**Calculated basal-plane thermal expansion coefficient at 300 K, Debye temperature, birefringence and formation energy for crystals that contain oxygen**

Each row is one of 9 crystals that contain oxygen. The columns hold the basal-plane thermal expansion coefficient at 300 K, Debye temperature, birefringence and formation energy. We calculated them in VASP with PBEsol.

```
crystal,basal-plane thermal expansion coefficient at 300 K (×10⁻⁶/K),elastic Debye temperature (K),"birefringence, extraordinary less ordinary index",formation energy (eV/atom)
LiIO3 (P6_3),21.66,342,-0.1317,-1.12
BaO (NiAs type),16.09,267,0.0599,-2.64
LiGaO2 (R-3m),11.94,638,-0.1572,-2.08
Mg2SiGeO6 (R3),6.15,794,-0.0765,-2.56
CaMgSi2O6 (R-3),6.10,727,-0.0184,-2.91
MgSiO3 (R-3),5.62,922,-0.0353,-2.87
ZrCO4 (I4_1/amd),5.55,750,0.1610,-2.40
CaCrO4 (I4_1/amd),5.04,426,0.1172,-2.45
LuScP2O8 (I-4m2),4.77,577,0.1277,-3.06
```

Crystals with a larger basal-plane thermal expansion coefficient at 300 K tend to have a lower birefringence. Take BaO and Mg2SiGeO6. The basal-plane thermal expansion coefficient at 300 K of BaO is larger, 16.09 ×10⁻⁶/K against 6.15 ×10⁻⁶/K. But its birefringence is higher, 0.0599 against -0.0765. Of all crystals here, LiIO3 has the largest basal-plane thermal expansion coefficient at 300 K: 21.66 ×10⁻⁶/K. LuScP2O8 has the smallest basal-plane thermal expansion coefficient at 300 K: 4.77 ×10⁻⁶/K. Compare MgSiO3 with ZrCO4. The basal-plane thermal expansion coefficient at 300 K is almost equal (5.62 ×10⁻⁶/K and 5.55 ×10⁻⁶/K). The birefringence is not: -0.0353 for MgSiO3, 0.1610 for ZrCO4.